**Calculated density of states near the Fermi level and mean nearest-neighbour distance for films that contain cobalt**

We report the density of states near the Fermi level and mean nearest-neighbour distance of 20 films that contain cobalt. All values were computed with r2SCAN in VASP.

| crystal | crystal structure | film | DOS within 0.2 eV of the Fermi level (states/eV per atom) | mean nearest-neighbour distance (Å) |
|---|---|---|---|---|
| CoPtSi2(001) | P2_1 | 4.7 Å | 0.5 | 2.33 |
| Co2MoB4(001) | Immm | 12.4 Å | 0.4 | 1.93 |
| TiCoSiGe(100) | Pmn2_1 | 7.6 Å | 0.7 | 2.37 |
| Al4CoIr2(0001) | R-3m | 19.9 Å | 0.5 | 2.49 |
| CoSi2(111) | fluorite | 15.3 Å | 0.4 | 2.29 |
| Co2NiSi6(100) | I4/mmm | 3.8 Å | 0.4 | 2.27 |
| TiCoSi4(010) | Amm2 | 3.5 Å | 0.6 | 2.34 |
| TiAl2Co(11-20) | R3m | 5.7 Å | 0.9 | 2.39 |
| Co3Ni2Si10(100) | C2/m | 10.9 Å | 0.3 | 2.27 |
| CoCuSn2(10-10) | P-3m1 | 10.3 Å | 0.7 | 2.54 |
| TaCo2(10-10) | P6_3/mmc | 12.2 Å | 1.3 | 2.44 |
| CoNi2Si6(100) | I4/mmm | 7.6 Å | 0.2 | 2.30 |
| TiTaAl3Co(010) | Amm2 | 3.7 Å | 0.9 | 2.46 |
| CoNiSiGe(010) | Pmc2_1 | 5.8 Å | 0.4 | 2.24 |
| CoNiB2(001) | P2_1/m | 10.7 Å | 0.5 | 1.92 |
| CoNiSi3Ge(11-20) | R3m | 7.6 Å | 0.4 | 2.32 |
| LuCoCuP2(100) | I-4m2 | 5.6 Å | 0.6 | 2.34 |
| CoNiGe2(010) | Pmc2_1 | 11.7 Å | 0.3 | 2.30 |
| Al3CoNiCu(010) | Amm2 | 4.1 Å | 0.5 | 2.45 |
| LiCoAs(001) | P4/nmm | 6.1 Å | 0.8 | 2.44 |

We observe a positive trend between the mean nearest-neighbour distance and the density of states near the Fermi level. Exceptions may occur. An exception appears for CoNi2Si6(100) and CoNiB2(001). Their mean nearest-neighbour distances are 2.30 Å and 1.92 Å, so the mean nearest-neighbour distance of CoNi2Si6(100) is larger. Their densities of states near the Fermi level are 0.2 states/eV per atom and 0.5 states/eV per atom, so the density of states near the Fermi level of CoNi2Si6(100) is lower. CoCuSn2(10-10) has the largest mean nearest-neighbour distance in the table, at 2.54 Å. CoNiB2(001) has the smallest, at 1.92 Å.